For 9 crystals that contain potassium, we calculated the static permittivity, refractive index and density with r2SCAN+D3(BJ) as implemented in the unnamed code.

| crystal | static relative permittivity | long-wavelength refractive index | density (g/cm³) |
|---|---|---|---|
| KMgF3 (cubic perovskite) | 5.97 | 1.43 | 3.212 |
| K2MgZnF6 (Fm-3m) | 6.85 | 1.46 | 3.665 |
| KZnF3 (cubic perovskite) | 8.09 | 1.51 | 4.092 |
| KNbO3 (R-3) | 11.30 | 1.90 | 3.991 |
| KLiSe (P4/nmm) | 7.39 | 1.93 | 2.930 |
| K2S3 (Cmc2_1) | 6.59 | 1.97 | 2.204 |
| K2SeS2 (Cmc2_1) | 7.51 | 2.14 | 2.723 |
| KTaO3 (cubic perovskite) | 529.04 | 2.21 | 7.055 |
| KNbO3 (R3m) | 38.50 | 2.23 | 4.649 |

The density is highest for KTaO3 and lowest for K2S3. On the whole, the density and the static permittivity rise together, with a higher density mostly matching a higher static permittivity. The tendency does not hold for KMgF3 and K2SeS2. Although KMgF3 has a higher density, 3.212 g/cm³ compared with 2.723 g/cm³, its static permittivity of 5.97 is lower than the 7.51 of K2SeS2.